**Results for crystals of space group Cmmm that contain chlorine: band gap and volume per atom**

We start with 19 crystals of space group Cmmm that contain chlorine. Their band gap and volume per atom were calculated with PBEsol in VASP, and the table shows the results. The mean atomic mass was not obtained from the calculations but simply worked out from each formula.

\begin{tabular}{lrrr}
\hline
crystal & band gap (eV) & mean atomic mass (u) & volume per atom (Å³) \\
\hline
PbBrCl & 2.5 & 108 & 34.953 \\
Cs2SnPbBr3Cl3 & 0.7 & 94 & 37.008 \\
Cs5Br2Cl3 & 4.7 & 93 & 35.646 \\
SnBrCl & 1.4 & 78 & 33.107 \\
Cs2Sn2BrCl5 & 0.5 & 76 & 34.429 \\
TlAsCl4 & 1.0 & 70 & 29.737 \\
SrBrCl & 4.8 & 68 & 35.296 \\
Cs2Ge2BrCl5 & 0.5 & 67 & 29.263 \\
Rb6BrCl5 & 4.4 & 64 & 30.134 \\
CsAsCl4 & 1.9 & 58 & 34.047 \\
CaBrCl & 4.7 & 52 & 30.156 \\
Mg2AlTlCl8 & 3.3 & 47 & 25.753 \\
GaCuCl4 & 0.2 & 46 & 20.624 \\
K2Ca2BrCl5 & 4.4 & 42 & 31.019 \\
K6BrCl5 & 4.4 & 41 & 26.895 \\
AlCuCl4 & 1.3 & 39 & 20.562 \\
RbKAl2Cl8 & 3.7 & 39 & 25.871 \\
Li2CoCl4 & 0.0 & 31 & 18.267 \\
Li6ICl5 & 5.4 & 29 & 18.088 \\
\hline
\end{tabular}

The volume per atom ranges from 18.088 Å³ for Li6ICl5 up to 37.008 Å³ for Cs2SnPbBr3Cl3. If you sort the table by mean atomic mass, you will find that a higher mean atomic mass generally means a larger volume per atom. Look at TlAsCl4 and CsAsCl4 to see that the rule is not strict: TlAsCl4 has a higher mean atomic mass (70 u against 58 u), but a smaller volume per atom (29.737 Å³ against 34.047 Å³). Taking the mean volume per atom of the 11 crystals that contain bromine gives 32.537 Å³, and the same mean for all the others gives 24.119 Å³.